**Calculated maximum gap near the Fermi level and defect formation energy for fluorine interstitials**

For this table we calculated the maximum gap near the Fermi level and defect formation energy of 10 fluorine interstitials, using r2SCAN as implemented in VASP.

\begin{tabular}{lrrrr}
\hline
crystal & crystal structure & defect & max. gap near the Fermi level (eV) & defect formation energy (eV) \\
\hline
Si3Sn & Cmcm & F interstitial, cell of 33 atoms & 0.282 & -2.0 \\
BeCd3Se2S2 & Cmm2 & F interstitial, cell of 33 atoms & 1.719 & -1.9 \\
Si4Ge5Sn & I-4m2 & F interstitial, cell of 31 atoms & 0.237 & -1.8 \\
ScAl2N3 & Cm & F interstitial, cell of 37 atoms & 2.989 & -0.8 \\
Zr3N4 & I-43d & F interstitial, cell of 29 atoms & 1.081 & 1.0 \\
ZnF2 & P4\_2/mnm & F interstitial, cell of 25 atoms & 3.202 & 1.1 \\
AlF3 & ReO3 type & F interstitial, cell of 33 atoms & 8.144 & 1.6 \\
SiC & P3m1 & F interstitial, cell of 41 atoms & 2.017 & 2.2 \\
MgO & rock salt & F interstitial, cell of 55 atoms & 2.700 & 2.3 \\
C & diamond & F interstitial, cell of 55 atoms & 3.430 & 12.9 \\
\hline
\end{tabular}

At the upper end of the defect formation energy range is the F interstitial in C, with 12.9 eV. At the lower end is the F interstitial in Si3Sn, with -2.0 eV. As a rule of thumb for this set, the higher the defect formation energy, the larger the maximum gap near the Fermi level, with some exceptions. The trend does not hold for the F interstitial in SiC and the F interstitial in ScAl2N3. The F interstitial in SiC has a higher defect formation energy than the F interstitial in ScAl2N3 (2.2 eV and -0.8 eV). Its maximum gap near the Fermi level of 2.017 eV is still smaller than the 2.989 eV of the F interstitial in ScAl2N3.

Defect energies are given for neutral defects, with atoms exchanged with the pure elements.